Computed maximum zone-centre phonon frequency without LO shift, density and volume per atom of crystals that contain cadmium

The data cover 12 crystals that contain cadmium. Their maximum zone-centre phonon frequency without LO shift, density and volume per atom were computed in SIESTA 5.4.2 at the PBEsol level. The column with the mean atomic mass comes from the formula alone.

```json
[
  {"crystal": "CdTe (zinc blende)", "mean atomic mass (u)": 120.00, "max. phonon at Γ, no LO shift (cm⁻¹)": 156, "density (g/cm³)": 5.793, "volume per atom (Å³)": 34.40},
  {"crystal": "CdPbSe2 (P3m1)", "mean atomic mass (u)": 119.39, "max. phonon at Γ, no LO shift (cm⁻¹)": 186, "density (g/cm³)": 5.965, "volume per atom (Å³)": 33.23},
  {"crystal": "ZnCdHg2Te4 (P-42m)", "mean atomic mass (u)": 136.17, "max. phonon at Γ, no LO shift (cm⁻¹)": 189, "density (g/cm³)": 7.026, "volume per atom (Å³)": 32.18},
  {"crystal": "Rb2CdPbCl6 (P4/mmm)", "mean atomic mass (u)": 70.32, "max. phonon at Γ, no LO shift (cm⁻¹)": 285, "density (g/cm³)": 3.739, "volume per atom (Å³)": 31.23},
  {"crystal": "NbCd2SbAs4 (Pmm2)", "mean atomic mass (u)": 92.40, "max. phonon at Γ, no LO shift (cm⁻¹)": 299, "density (g/cm³)": 5.550, "volume per atom (Å³)": 27.65},
  {"crystal": "MgCdSe2 (R3m)", "mean atomic mass (u)": 73.66, "max. phonon at Γ, no LO shift (cm⁻¹)": 288, "density (g/cm³)": 4.497, "volume per atom (Å³)": 27.20},
  {"crystal": "CdPb (WC type)", "mean atomic mass (u)": 159.81, "max. phonon at Γ, no LO shift (cm⁻¹)": 111, "density (g/cm³)": 10.088, "volume per atom (Å³)": 26.31},
  {"crystal": "CdSiAs2 (I-42d)", "mean atomic mass (u)": 72.58, "max. phonon at Γ, no LO shift (cm⁻¹)": 391, "density (g/cm³)": 5.067, "volume per atom (Å³)": 23.79},
  {"crystal": "CdCu2SnS4 (I-42m)", "mean atomic mass (u)": 60.81, "max. phonon at Γ, no LO shift (cm⁻¹)": 339, "density (g/cm³)": 4.841, "volume per atom (Å³)": 20.86},
  {"crystal": "CsCdF3 (cubic perovskite)", "mean atomic mass (u)": 60.46, "max. phonon at Γ, no LO shift (cm⁻¹)": 388, "density (g/cm³)": 5.662, "volume per atom (Å³)": 17.73},
  {"crystal": "CdAg3 (Cu3Au type)", "mean atomic mass (u)": 109.00, "max. phonon at Γ, no LO shift (cm⁻¹)": 176, "density (g/cm³)": 10.385, "volume per atom (Å³)": 17.43},
  {"crystal": "CdSiN2 (R3m)", "mean atomic mass (u)": 42.13, "max. phonon at Γ, no LO shift (cm⁻¹)": 1057, "density (g/cm³)": 5.717, "volume per atom (Å³)": 12.24}
]
```

The highest maximum zone-centre phonon frequency without LO shift in the table belongs to CdSiN2, at 1057 cm⁻¹. The lowest belongs to CdPb, at 111 cm⁻¹. In most cases, the crystal with the higher mean atomic mass has the lower maximum zone-centre phonon frequency without LO shift. Some pairs break this pattern. ZnCdHg2Te4 and CdAg3 go against this tendency. ZnCdHg2Te4 has the higher mean atomic mass of the two (136.17 u against 109.00 u). Yet its maximum zone-centre phonon frequency without LO shift is higher (189 cm⁻¹ against 176 cm⁻¹). NbCd2SbAs4 is a further exception. Its mean atomic mass is higher than that of Rb2CdPbCl6, at 92.40 u against 70.32 u. Its maximum zone-centre phonon frequency without LO shift is nevertheless higher, at 299 cm⁻¹ against 285 cm⁻¹.